Results for gallium-doped crystals that contain nitrogen: distance to the site's neighbours and maximum atomic spin moment

The table below lists the distance to the site's neighbours and maximum atomic spin moment of 8 gallium-doped crystals that contain nitrogen. All values were calculated with PBEsol in VASP 6.6.1.

| crystal | crystal structure | defect | mean distance to neighbours (Å) | max. spin moment of an atom (μB) |
|---|---|---|---|---|
| CsCSN | Pnma | Ga-doped, cell of 32 atoms | 1.7875 | 0.542 |
| SiGeN2O | Cm | Ga-doped, cell of 30 atoms | 1.8698 | 0.150 |
| Si3N4 | I-43d | Ga-doped, cell of 28 atoms | 1.9004 | 0.070 |
| Si5GeN8 | I-4 | Ga-doped, cell of 28 atoms | 1.9005 | 0.068 |
| Si3Ge3N8 | C2 | Ga-doped, cell of 28 atoms | 1.9095 | 0.072 |
| Mg3MoN4 | Pmn2_1 | Ga-doped, cell of 32 atoms | 1.9885 | 0.173 |
| KLiSnN2 | P-4m2 | Ga-doped, cell of 30 atoms | 2.0063 | 0.117 |
| Zr3Ge3N8 | C2 | Ga-doped, cell of 28 atoms | 2.0099 | 0.116 |

The distance to the site's neighbours does not follow the maximum atomic spin moment in any recognizable way across the crystals listed. Of all the entries, Ga-doped Zr3Ge3N8 shows the largest distance to the site's neighbours (2.0099 Å), while Ga-doped CsCSN shows the smallest distance to the site's neighbours (1.7875 Å).